The table below lists the mean nearest-neighbour distance, minimum optical phonon frequency and formation energy of 12 crystals that contain sulfur, all calculated with PET-OMat-S in UPET 0.3.1.

| crystal | structure | mean nearest-neighbour distance (Å) | min. optical phonon at Γ (cm⁻¹) | formation energy (eV/atom) |
|---|---|---|---|---|
| TiS | NiAs type | 2.48 | 225.0 | -1.45 |
| Na8SeS3 | Pm-3m | 2.87 | 94.8 | -1.08 |
| MgBe3HgS5 | R3m | 2.18 | 36.2 | -0.82 |
| GaMo4Se4S4 | Cm | 2.39 | 86.8 | -0.67 |
| Zn2Cd3HgS6 | Cm | 2.45 | 28.2 | -0.60 |
| AlCuTeS | I2_12_12_1 | 2.40 | 51.7 | -0.52 |
| CdPb4S5 | P-6m2 | 2.83 | 16.0 | -0.45 |
| Cd3Hg2Se3S2 | R3m | 2.63 | 20.6 | -0.43 |
| In4Te2SeS | Cm | 2.84 | -31.2 | -0.37 |
| PtRuS4 | Cmmm | 2.35 | -143.0 | -0.13 |
| CuAg2HgAs2S6 | P1 | 2.35 | 25.0 | -0.11 |
| Hg2SeS | R-3m | 2.83 | -116.4 | 0.00 |

As a rule, the formation energy falls as the minimum optical phonon frequency rises in this table. The tendency has exceptions, among them CuAg2HgAs2S6 and CdPb4S5. Although the minimum optical phonon frequency of CuAg2HgAs2S6 is higher, at 25.0 cm⁻¹ against 16.0 cm⁻¹, its formation energy is higher: -0.11 eV/atom against -0.45 eV/atom. Looking at formation energy alone, Hg2SeS leads with 0.00 eV/atom, and TiS trails with -1.45 eV/atom. Among the phonon frequencies listed, negative values mark imaginary frequencies, and those indicate that the structure is not stable in its present form. Whether all of these crystals can be made is a question such calculations do not answer, and a few exist only on paper.